**The substitution energy and maximum gap near the Fermi level of point defects in crystals that contain fluorine**

In this example, CP2K and PBE were used to calculate the substitution energy and maximum gap near the Fermi level for 10 point defects in crystals that contain fluorine, and the results are collected in the table below.

\begin{tabular}{lrrrr}
\hline
crystal & crystal structure & defect & substitution energy (eV) & max. gap near the Fermi level (eV) \\
\hline
CsHF2 & I4/mcm & K-doped, cell of 32 atoms & 0.1 & 6.538 \\
NaYF4 & R-3m & Sc-doped, cell of 24 atoms & 0.9 & 5.859 \\
RbF & rock salt & K-doped, cell of 32 atoms & -0.1 & 5.518 \\
KNbF6 & P4\_2/mcm & Sn-doped, cell of 32 atoms & 8.2 & 5.340 \\
LiPF6 & R-3 & As-doped, +3\% biaxial strain in the (0001) plane, cell of 32 atoms & 3.3 & 4.894 \\
CaMgF4 & P4/mmm & Si-doped, cell of 24 atoms & 6.9 & 4.439 \\
PbF2 & fluorite & Na-doped, cell of 24 atoms & 1.0 & 4.398 \\
CaCdF4 & P4/mmm & Y-doped, cell of 24 atoms & -5.5 & 4.057 \\
GaF3 & R-3c & Cd-doped, cell of 32 atoms & 4.8 & 4.019 \\
CsCdF3 & cubic perovskite & Rb-doped, cell of 40 atoms & 0.0 & 3.220 \\
\hline
\end{tabular}

Comparing substitution energy and maximum gap near the Fermi level in this table, no clear relation between the two appears. The largest maximum gap near the Fermi level belongs to K-doped CsHF2, at 6.538 eV. At the other end sits Rb-doped CsCdF3, whose maximum gap near the Fermi level of 3.220 eV is the smallest in the table.

All defects here are neutral. Their energies refer to atoms exchanged with the pure elements.